Using CP2K 2026.2 and PBE+D3(BJ), the volume per atom and band gap were calculated for 11 crystals of space group P-3m1 that contain sulfur. The results are tabulated below. The mean atomic mass is not a calculated result but follows directly from the chemical formula.

\begin{tabular}{lrrr}
\hline
crystal & volume per atom (Å³) & band gap (eV) & mean atomic mass (u) \\
\hline
Bi3Te2S & 31.55 & 0.000 & 152.37 \\
In2SeS2 & 27.09 & 0.000 & 74.55 \\
Zn6SeSO4 & 12.32 & 0.000 & 47.28 \\
Mg6SeSO4 & 12.50 & 0.000 & 26.74 \\
Al2SeS2 & 21.79 & 0.414 & 39.41 \\
BaAg2S2 & 23.76 & 0.845 & 83.44 \\
Ga2SeS & 23.03 & 1.052 & 62.62 \\
Ca6SeSO4 & 16.92 & 1.190 & 34.62 \\
Cs6Cu2SO & 46.25 & 1.560 & 97.26 \\
BaLi2S2 & 22.28 & 2.806 & 43.07 \\
BaNa2S2 & 26.88 & 2.906 & 49.49 \\
\hline
\end{tabular}

There is a general tendency for the mean atomic mass to increase along with the volume per atom, with some departures from it. One departure concerns Al2SeS2 and Zn6SeSO4. The volume per atom is 21.79 Å³ for Al2SeS2 and 12.32 Å³ for Zn6SeSO4, while the mean atomic mass is 39.41 u and 47.28 u respectively, so the mean atomic mass of Al2SeS2 is lower despite the larger volume per atom. For the 6 entries that contain selenium, the volume per atom averages 18.94 Å³. The corresponding mean for the other entries is 30.14 Å³. Among the crystals listed, Cs6Cu2SO has the largest volume per atom, at 46.25 Å³, while Zn6SeSO4 has the smallest, at 12.32 Å³.